Maximum atomic spin moment and gap between filled and empty levels for a set of point defects in crystals that contain silicon

Calculations with r2SCAN+rVV10 in VASP provide the maximum atomic spin moment and gap between filled and empty levels of the 9 point defects in crystals that contain silicon shown in the table below. The structures used here are those obtained from a previous relaxation with PBEsol.

| crystal | crystal structure | defect | max. spin moment of an atom (μB) | gap between filled and empty levels (eV) |
|---|---|---|---|---|
| Si5Ge4Sn3 | P3m1 | Si vacancy (site 4 of 5), cell of 35 atoms | 0.000 | 0.0 |
| Mg2SiO4 | spinel | Ga-doped, cell of 28 atoms | 0.146 | 0.0 |
| CaSiO3 | P-1 | In-doped, cell of 30 atoms | 0.151 | 0.0 |
| Si3Ge3N8 | P-6 | Bi-doped, cell of 28 atoms | 0.217 | 0.1 |
| Si3N4 | I-43d | N interstitial, cell of 29 atoms | 0.373 | 0.7 |
| Zr2SiGeO8 | I-4 | Zr vacancy (site 2 of 2), cell of 23 atoms | 0.680 | 0.0 |
| Al2SiO5 | P-1 | Si vacancy (site 1 of 2), cell of 31 atoms | 0.744 | 1.0 |
| TiSi2O6 | C2 | Nb-doped, cell of 36 atoms | 0.774 | 0.4 |
| Mg2SiGeN4 | P2_1 | Fe-doped, cell of 32 atoms | 3.225 | 0.3 |

Separating out the 4 crystals that contain germanium gives a mean gap between filled and empty levels of 0.1 eV for this group and 0.4 eV for the others. The table shows a broad tendency for the gap between filled and empty levels to follow the maximum atomic spin moment: where the maximum atomic spin moment is larger, the gap between filled and empty levels is usually larger too. The Zr vacancy in Zr2SiGeO8 departs from this trend. Its maximum atomic spin moment is larger than that of Bi-doped Si3Ge3N8 (0.680 μB against 0.217 μB), yet its gap between filled and empty levels is smaller (0.0 eV against 0.1 eV). A similar exception is presented by Fe-doped Mg2SiGeN4 and the N interstitial in Si3N4. Of the two, Fe-doped Mg2SiGeN4 has the larger maximum atomic spin moment (3.225 μB and 0.373 μB, respectively), while its gap between filled and empty levels of 0.3 eV is nonetheless smaller than the value of 0.7 eV obtained for the N interstitial in Si3N4.